### The shear modulus and band gap of crystals that contain germanium

Listed below are the shear modulus and band gap of 6 crystals that contain germanium, each of them calculated at the PBE level with GPAW.

```
crystal,shear modulus (GPa),band gap (eV)
Hf2GeSnO8 (Immm),98.8,1.851
GeC (zinc blende),146.2,1.644
SiGe (P6_3mc),54.1,0.269
GeAs3 (Im-3m),52.5,0.000
Cu3Ge (Cu3Au type),40.2,0.000
SiGe2Sn (P-4m2),39.3,0.000
```

There is a general tendency for the band gap to increase along with the shear modulus: a higher shear modulus usually goes together with a larger band gap. An exception can be seen in GeC compared with Hf2GeSnO8, since GeC has a higher shear modulus (146.2 GPa as opposed to 98.8 GPa) but a smaller band gap (1.644 eV as opposed to 1.851 eV).